The table below lists the surface energy and density of states near the Fermi level of 9 films that contain sulfur, calculated with PBE in VASP 6.6.1.

```json
[
  {"crystal": "LiMnS2(11-20)", "crystal structure": "R-3m", "film": "5.3 Å", "surface energy (J/m²)": 0.594, "DOS within 0.2 eV of the Fermi level (states/eV per atom)": 0.307},
  {"crystal": "NaCr2S4(110)", "crystal structure": "P2/m", "film": "11.9 Å", "surface energy (J/m²)": 0.352, "DOS within 0.2 eV of the Fermi level (states/eV per atom)": 0.380},
  {"crystal": "YS(001)", "crystal structure": "rock salt", "film": "16.6 Å", "surface energy (J/m²)": 0.536, "DOS within 0.2 eV of the Fermi level (states/eV per atom)": 0.409},
  {"crystal": "CaMn5S6(100)", "crystal structure": "C2/m", "film": "16.6 Å", "surface energy (J/m²)": 0.772, "DOS within 0.2 eV of the Fermi level (states/eV per atom)": 0.427},
  {"crystal": "NbPS(001)", "crystal structure": "Immm", "film": "18.0 Å", "surface energy (J/m²)": 1.163, "DOS within 0.2 eV of the Fermi level (states/eV per atom)": 0.431},
  {"crystal": "ZrS(110)", "crystal structure": "P4/nmm", "film": "7.7 Å", "surface energy (J/m²)": 0.629, "DOS within 0.2 eV of the Fermi level (states/eV per atom)": 0.560},
  {"crystal": "NaY2ScS4(010)", "crystal structure": "C2/m", "film": "3.9 Å", "surface energy (J/m²)": 0.811, "DOS within 0.2 eV of the Fermi level (states/eV per atom)": 0.641},
  {"crystal": "TiTaS2(100)", "crystal structure": "Imm2", "film": "9.8 Å", "surface energy (J/m²)": 1.525, "DOS within 0.2 eV of the Fermi level (states/eV per atom)": 0.935},
  {"crystal": "LuRuS2(11-20)", "crystal structure": "R-3m", "film": "3.9 Å", "surface energy (J/m²)": 0.772, "DOS within 0.2 eV of the Fermi level (states/eV per atom)": 0.977}
]
```

A higher surface energy tends to come with a higher density of states near the Fermi level in this table. NbPS(001) and LuRuS2(11-20) go against this: NbPS(001) has a surface energy of 1.163 J/m² and LuRuS2(11-20) one of 0.772 J/m², but the density of states near the Fermi level is 0.431 states/eV per atom for NbPS(001) and 0.977 states/eV per atom for LuRuS2(11-20), so that of NbPS(001) is lower. LuRuS2(11-20) has the highest density of states near the Fermi level in the table, at 0.977 states/eV per atom, and LiMnS2(11-20) the lowest, at 0.307 states/eV per atom.